Listed below are the Debye temperature and mean nearest-neighbour distance of 13 crystals that contain aluminium. The values were calculated with VASP at the r2SCAN level.

```
crystal        structure  elastic Debye temperature (K)  mean nearest-neighbour distance (Å)
LaAl2        cubic Laves                            377                                 3.04
Al3GaSb4              Pm                            287                                 2.67
Mg2AlCuTe4         I-42m                            216                                 2.67
AlPt                R-3m                            306                                 2.62
Al2In2SbAs3           Pm                            291                                 2.53
TiAlFeCo           F-43m                            683                                 2.50
Al2Ga2SbAs3         Cmm2                            344                                 2.49
AlNi                R-3m                            500                                 2.48
Al2InNi3           P-3m1                            414                                 2.46
Al4As3P             Pmm2                            437                                 2.42
AlB3As4             Amm2                            565                                 2.13
Y3AlN4                Pm                            406                                 2.09
AlGaPN            Pmn2_1                            555                                 2.02
```

Among the crystals listed, TiAlFeCo exhibits the highest Debye temperature, at 683 K, while Mg2AlCuTe4 exhibits the lowest, at 216 K. A broad inverse correlation between Debye temperature and mean nearest-neighbour distance is observed, with a higher Debye temperature mostly going together with a smaller mean nearest-neighbour distance.

An exception is provided by TiAlFeCo and Y3AlN4: TiAlFeCo has the higher Debye temperature (683 K against 406 K), yet its mean nearest-neighbour distance is larger (2.50 Å against 2.09 Å). A mean Debye temperature of 307 K is found for the 3 crystals that contain antimony, and of 446 K for the others.